# Calculated refractive index and minimum direct gap for crystals that contain hafnium

Below you will find 12 crystals that contain hafnium, each with its refractive index and minimum direct gap as calculated in VASP 6.6.1 with LDA. The crystal structures themselves had been relaxed beforehand with a different method, r2SCAN.

| crystal | structure | long-wavelength refractive index | minimum direct gap (eV) |
|---|---|---|---|
| MgHfO3 | R-3 | 1.990 | 4.934 |
| HfSiO4 | I4_1/amd | 1.992 | 5.665 |
| Sr2HfSiO6 | Fm-3m | 2.065 | 4.160 |
| Sr2HfGeO6 | Fm-3m | 2.083 | 4.518 |
| HfZn2SiO6 | R3 | 2.121 | 3.440 |
| HfSnO4 | Pnc2 | 2.131 | 2.995 |
| Hf3SnO8 | Immm | 2.148 | 2.589 |
| Hf3SiO8 | Immm | 2.159 | 2.551 |
| HfZnO3 | R-3 | 2.172 | 4.154 |
| Sr3HfTiO7 | I4mm | 2.197 | 2.049 |
| HfZnGa2N4 | I-42m | 2.537 | 2.670 |
| HfSiS4 | I4_1/amd | 2.959 | 1.748 |

As a rough guide, the crystals whose refractive index is higher are mostly the ones whose minimum direct gap is smaller. Compare HfZnO3 with HfSnO4: the refractive index is 2.172 for HfZnO3 and 2.131 for HfSnO4, so HfZnO3 has the higher refractive index. Even so, its minimum direct gap of 4.154 eV is larger than the 2.995 eV of HfSnO4.

The refractive index is almost identical for HfZnO3 and Sr3HfTiO7, at 2.172 and 2.197. Their minimum direct gap is not: 4.154 eV for HfZnO3 and 2.049 eV for Sr3HfTiO7. The refractive index ranges from 1.990 for MgHfO3 up to 2.959 for HfSiS4.